For this table we took 6 crystals that contain fluorine and ran PBEsol+D3 calculations in GPAW 26.7.0 to get their minimum direct gaps. The geometries came from an earlier relaxation with PBE. The mean atomic mass column came from the formulas, not from the calculations.

| crystal | structure | minimum direct gap (eV) | mean atomic mass (u) |
|---|---|---|---|
| BaSnF6 | R-3 | 5.529 | 46.3 |
| CaMgI2F2 | R-3m | 3.271 | 59.4 |
| CaZnI2F2 | R-3m | 3.030 | 66.2 |
| CaCdI2F2 | R-3m | 2.720 | 74.0 |
| BaZnAsF | P4/nmm | 0.225 | 74.2 |
| CaHgI2F2 | R-3m | 2.450 | 88.7 |

We saw mean atomic mass run against minimum direct gap in the main, so that a larger minimum direct gap usually went with a lower mean atomic mass. One exception was CaHgI2F2 against BaZnAsF. CaHgI2F2 had the larger minimum direct gap (2.450 eV against 0.225 eV), yet its mean atomic mass was higher, 88.7 u against 74.2 u.

Looking down the minimum direct gap column, BaSnF6 came out on top with 5.529 eV, while BaZnAsF was at the other end with 0.225 eV. Swapping one element for the next one down its group, as in CaZnI2F2 3.030 eV, CaCdI2F2 2.720 eV, CaHgI2F2 2.450 eV, lowered the minimum direct gap at each step.

Calculations like these did not tell us whether all of these crystals can be made, and some of them exist only on paper.